Calculated values for crystals of space group P3m1 that contain sulfur: lattice parameter a, density and formation energy

For 9 crystals of space group P3m1 that contain sulfur, the lattice parameter a, density and formation energy were computed with GPAW using PBE+D3(BJ). The values are collected in the table below. Strictly speaking, the mean atomic mass is not an outcome of the calculations but a consequence of the composition given by the formula.

| crystal | a (Å) | density (g/cm³) | mean atomic mass (u) | formation energy (eV/atom) |
|---|---|---|---|---|
| TaReTe2S2 | 3.394 | 9.14 | 114.4 | -0.4237 |
| Re2Sn2SeS7 | 3.432 | 6.35 | 76.1 | -0.2513 |
| TaMo3Se2S6 | 3.220 | 6.22 | 68.3 | -0.9655 |
| VMoTeSeS2 | 3.274 | 6.11 | 69.6 | -0.7274 |
| Sn4Te2Se3S3 | 3.724 | 5.98 | 88.6 | -0.1618 |
| TiWMo2S8 | 3.183 | 5.38 | 56.7 | -1.0599 |
| Sn4SeS7 | 3.685 | 4.72 | 64.9 | -0.5278 |
| Ge4Se3S5 | 3.475 | 4.68 | 57.3 | -0.2825 |
| NaGaSeS | 3.734 | 3.33 | 50.9 | -0.2732 |

Crystals with a larger lattice parameter a tend to have a higher formation energy as well. The tendency is not without exceptions. Thus Sn4SeS7 has a larger lattice parameter a than Re2Sn2SeS7 (3.685 Å against 3.432 Å), yet its formation energy is lower: -0.5278 eV/atom compared with -0.2513 eV/atom. Of the crystals listed, NaGaSeS has the largest lattice parameter a, at 3.734 Å, and TiWMo2S8 the smallest, at 3.183 Å.

It should be kept in mind that calculations like these cannot tell whether all of the crystals can be made. Several exist only on paper.